Calculations with r2SCAN in the unnamed plane-wave code yield the effective hole mass and band gap of 8 crystals that contain scandium, which the table collects. The structures entering these calculations are those obtained earlier by relaxation with PBE.

```
crystal        structure  hole mass (mₑ)  band gap (eV)
YSc7N8              C2/m             0.4            0.4
YScAl2O6          P4/mmm             0.7            2.2
Sc7InN8             C2/m             0.5            0.7
Y2ScAlN4              Cm             0.7            2.3
Sc7GaN8             C2/m             0.4            0.6
LaLuSc2Al4O12       C2/m             1.5            4.2
Sc7AlN8             C2/m             0.4            0.5
Sc3Ga2N5            C2/m             0.5            1.6
```

A larger band gap is, for the most part, accompanied by a larger effective hole mass.